The table below lists the defect formation energy and maximum shift of a host atom of 11 sulfur vacancies, all of which were calculated with PET-OMat-S in UPET.

```
crystal,crystal structure,defect,defect formation energy (eV),max. shift of a host atom (Å)
Zn4CdSeS4,R3m,"S vacancy (site 1 of 4), cell of 29 atoms",3.60,0.627
GaMo4S8,F-43m,"S vacancy (3-fold site), cell of 25 atoms",3.57,0.102
LiGaS2,Pmn2_1,"S vacancy (next to 3 Ga and 1 Li), cell of 31 atoms",2.79,0.820
Mg2Pb2Se3S,Cm,"S vacancy (next to 3 Mg and 3 Pb), cell of 31 atoms",2.50,0.665
FeNiSb2S2,Pm,"S vacancy (next to 1 Fe, 2 Ni and 1 Sb), cell of 23 atoms",2.12,0.341
Ga2S3,Cc,"S vacancy (site 2 of 3), cell of 29 atoms",1.59,0.632
Hf2Sn2TeS7,Cm,"S vacancy (site 3 of 5), cell of 23 atoms",1.38,0.505
KS,P-62m,"S vacancy (site 2 of 2), cell of 35 atoms",1.08,0.196
TaAgS3,Cmcm,"S vacancy (10-fold site), cell of 29 atoms",1.05,1.343
Sb2TeSeS,–,"S vacancy, sheet, cell of 34 atoms",1.02,0.261
Zr5S8,R-3m,"S vacancy (4-fold site), cell of 25 atoms",0.96,0.117
```

No evident connection between the defect formation energy and the maximum shift of a host atom can be read from the table. Within the table, the S vacancy in Zn4CdSeS4 has the highest defect formation energy, at 3.60 eV, while the S vacancy in Zr5S8 has the lowest, at 0.96 eV. The comparison of the S vacancy in Zn4CdSeS4 with the S vacancy in GaMo4S8 shows that a similar defect formation energy (3.60 eV and 3.57 eV) can go along with a distinctly different maximum shift of a host atom (0.627 Å and 0.102 Å). The defects are neutral, and their energies refer to atoms exchanged with the pure elements.